Each of the 11 crystals of space group Fm-3m that contain oxygen below appears with its lattice parameter a and band gap. The values come from calculations with PW91 in VASP.

| crystal | a (Å) | band gap (eV) |
|---|---|---|
| SrSn2PbO6 | 8.2274 | 1.08 |
| Ba2ZrHfO6 | 8.4329 | 3.30 |
| SrCaSn2O6 | 8.1766 | 1.20 |
| Ba2NbRuO6 | 8.1406 | 0.00 |
| ScTaPb2O6 | 8.1842 | 2.59 |
| BaCaRu2O6 | 7.9504 | 0.00 |
| TiCd2SiO6 | 7.4833 | 0.41 |
| TaPb2BiO6 | 8.5883 | 0.66 |
| Ba2TiSiO6 | 7.8220 | 2.23 |
| Ca2TiSiO6 | 7.4775 | 2.41 |
| TaTlPb2O6 | 8.4037 | 2.05 |

- Of all entries, TaPb2BiO6 shows the largest lattice parameter a (8.5883 Å), while Ca2TiSiO6 shows the smallest (7.4775 Å).
- The band gap varies from crystal to crystal without any evident link to the lattice parameter a.
- The lattice parameter a hardly separates TiCd2SiO6 from Ca2TiSiO6, at 7.4833 Å and 7.4775 Å, while the band gap does, at 0.41 eV and 2.41 eV.
- The 3 crystals that contain titanium have a mean lattice parameter a of 7.5943 Å, the others one of 8.2630 Å.